**Calculated effective hole mass, formation energy and minimum direct gap of crystals that contain phosphorus**

Listed here are 16 crystals that contain phosphorus together with their effective hole mass, formation energy and minimum direct gap, which were computed with AM05 using SIESTA.

```
crystal            hole mass (mₑ)  formation energy (eV/atom)  minimum direct gap (eV)
In5AsP4 (Cm)                 0.09                       -0.22                     0.42
Mg3AsP (Cmme)                0.45                       -0.38                     0.58
Ga5AsP4 (R3m)                0.19                       -0.39                     1.32
Ga5AsP4 (Cm)                 0.18                       -0.39                     1.55
Al2GaInP4 (R3m)              0.30                       -0.40                     1.32
AlGa2AsP2 (P3m1)             0.22                       -0.40                     1.48
Al2GaInP4 (P-4m2)            0.26                       -0.40                     1.66
Al6GaAs6P (Cm)               0.23                       -0.42                     1.73
Al2GaAsP2 (Cm)               0.35                       -0.44                     1.38
Al3As2P (P3m1)               0.27                       -0.45                     2.18
Al2AsP (Cm)                  0.28                       -0.47                     1.73
Al4AsP3 (Amm2)               0.30                       -0.50                     1.39
Al5AsP4 (Cm)                 0.36                       -0.51                     1.76
B4PN3 (P-43m)                0.41                       -0.77                     1.48
Li3LaAsP (P3m1)              0.46                       -1.01                     0.78
Mg4PNCl2 (I-4m2)             0.91                       -1.02                     1.66
```

There is a general tendency for the formation energy to be lower in crystals whose effective hole mass is larger. Mg3AsP and Al3As2P go against this: Mg3AsP has the larger effective hole mass of the two (0.45 mₑ against 0.27 mₑ), yet its formation energy is higher (-0.38 eV/atom against -0.45 eV/atom). The formation energy increases step by step along the series Al5AsP4 -0.51 eV/atom, Ga5AsP4 (Cm) -0.39 eV/atom, In5AsP4 -0.22 eV/atom. Among the entries, In5AsP4 has the highest formation energy at -0.22 eV/atom, while Mg4PNCl2 has the lowest, at -1.02 eV/atom. A mean formation energy of -0.34 eV/atom is found for the 3 crystals that contain indium, against -0.55 eV/atom for all other entries.